Data set on point defects in crystals that contain zinc, with gap between filled and empty levels, defect formation energy and outward shift of the neighbours

The values below were calculated, not measured. They cover gap between filled and empty levels, defect formation energy and outward shift of the neighbours for 16 point defects in crystals that contain zinc and were obtained with PBE in VASP.

```json
[
  {"crystal": "Cu2ZnSnSe4", "crystal structure": "I-4", "defect": "Cu vacancy (site 1 of 2), cell of 31 atoms", "gap between filled and empty levels (eV)": 0.000, "defect formation energy (eV)": 0.507, "mean outward shift of neighbours (Å)": -0.091},
  {"crystal": "Mg3Zn2CdO6", "crystal structure": "P3m1", "defect": "Mg vacancy (site 2 of 3), cell of 35 atoms", "gap between filled and empty levels (eV)": 0.000, "defect formation energy (eV)": 8.344, "mean outward shift of neighbours (Å)": 0.263},
  {"crystal": "ZnSiO3", "crystal structure": "Imm2", "defect": "Zn vacancy, cell of 29 atoms", "gap between filled and empty levels (eV)": 0.000, "defect formation energy (eV)": 4.300, "mean outward shift of neighbours (Å)": 0.097},
  {"crystal": "ZnIn2GeO6", "crystal structure": "R-3", "defect": "In-on-Ge antisite, cell of 40 atoms", "gap between filled and empty levels (eV)": 0.000, "defect formation energy (eV)": 2.588, "mean outward shift of neighbours (Å)": 0.187},
  {"crystal": "MgZnTe2", "crystal structure": "P3m1", "defect": "Zn vacancy (site 2 of 2), cell of 31 atoms", "gap between filled and empty levels (eV)": 0.000, "defect formation energy (eV)": 2.509, "mean outward shift of neighbours (Å)": -0.065},
  {"crystal": "Zn5Se4S", "crystal structure": "R3m", "defect": "Zn vacancy (site 5 of 5), cell of 29 atoms", "gap between filled and empty levels (eV)": 0.000, "defect formation energy (eV)": 3.149, "mean outward shift of neighbours (Å)": -0.124},
  {"crystal": "Mg2ZnCdTe4", "crystal structure": "P3m1", "defect": "Cd vacancy, cell of 31 atoms", "gap between filled and empty levels (eV)": 0.000, "defect formation energy (eV)": 2.644, "mean outward shift of neighbours (Å)": -0.206},
  {"crystal": "ZnCd2HgTe4", "crystal structure": "I-4", "defect": "Hg-on-Cd antisite (site 1 of 2), cell of 40 atoms", "gap between filled and empty levels (eV)": 0.192, "defect formation energy (eV)": 0.603, "mean outward shift of neighbours (Å)": 0.011},
  {"crystal": "MgZnCdO3", "crystal structure": "P3m1", "defect": "Cd-on-Mg antisite, cell of 24 atoms", "gap between filled and empty levels (eV)": 0.293, "defect formation energy (eV)": 3.920, "mean outward shift of neighbours (Å)": 0.118},
  {"crystal": "MgZn3O4", "crystal structure": "Pm-3m", "defect": "Mg-on-Zn antisite, cell of 32 atoms", "gap between filled and empty levels (eV)": 1.136, "defect formation energy (eV)": -2.893, "mean outward shift of neighbours (Å)": -0.027},
  {"crystal": "ZnCd3SeS3", "crystal structure": "P3m1", "defect": "S vacancy (site 3 of 3), cell of 31 atoms", "gap between filled and empty levels (eV)": 1.154, "defect formation energy (eV)": 2.754, "mean outward shift of neighbours (Å)": -0.212},
  {"crystal": "ZnTe", "crystal structure": "wurtzite", "defect": "Te vacancy, +1% biaxial strain in the (0001) plane, cell of 35 atoms", "gap between filled and empty levels (eV)": 1.268, "defect formation energy (eV)": 2.028, "mean outward shift of neighbours (Å)": -0.073},
  {"crystal": "MgZn2Cd3S6", "crystal structure": "P3m1", "defect": "S vacancy (site 1 of 6), cell of 35 atoms", "gap between filled and empty levels (eV)": 1.302, "defect formation energy (eV)": 2.928, "mean outward shift of neighbours (Å)": 0.030},
  {"crystal": "MgZn2O3", "crystal structure": "Cm", "defect": "O vacancy (site 2 of 6), cell of 23 atoms", "gap between filled and empty levels (eV)": 1.345, "defect formation energy (eV)": 4.085, "mean outward shift of neighbours (Å)": -0.032},
  {"crystal": "Mg2Zn3S5", "crystal structure": "R3m", "defect": "Zn-on-Mg antisite (site 1 of 2), cell of 30 atoms", "gap between filled and empty levels (eV)": 2.235, "defect formation energy (eV)": 1.187, "mean outward shift of neighbours (Å)": -0.070},
  {"crystal": "ZnAl2O4", "crystal structure": "spinel", "defect": "O vacancy, cell of 27 atoms", "gap between filled and empty levels (eV)": 2.402, "defect formation energy (eV)": 5.636, "mean outward shift of neighbours (Å)": -0.092}
]
```

The largest outward shift of the neighbours was found for the Mg vacancy in Mg3Zn2CdO6, at 0.263 Å. The smallest outward shift of the neighbours was that of the S vacancy in ZnCd3SeS3, at −0.212 Å. Sorting by defect formation energy gave no clear order in outward shift of the neighbours.